The table holds calculated lattice parameter a and density. It covers 9 crystals of space group Cmmm that contain oxygen. The calculations used PET-OMAD-S+D3(BJ) in UPET. The mean atomic mass is taken directly from the formula.

| crystal | mean atomic mass (u) | a (Å) | density (g/cm³) |
|---|---|---|---|
| Mg7ZnO8 | 22.7 | 5.926 | 4.11 |
| ZrTiO4 | 33.8 | 6.602 | 4.96 |
| TiSnO4 | 38.4 | 6.590 | 5.75 |
| SnSiO4 | 35.1 | 6.243 | 5.95 |
| Zr3HfO8 | 48.3 | 6.808 | 6.45 |
| GeSnO4 | 42.6 | 6.418 | 6.65 |
| TaAsO4 | 53.3 | 6.706 | 7.46 |
| ZrHfO4 | 55.6 | 6.794 | 7.46 |
| HfSnO4 | 60.2 | 6.732 | 8.23 |

The mean atomic mass and the lattice parameter a tend to rise together. A higher mean atomic mass usually comes with a larger lattice parameter a. An exception: GeSnO4 has a higher mean atomic mass than ZrTiO4 (42.6 u against 33.8 u). Its lattice parameter a is smaller all the same (6.418 Å against 6.602 Å). The lattice parameter a is largest for Zr3HfO8, 6.808 Å, and smallest for Mg7ZnO8, 5.926 Å.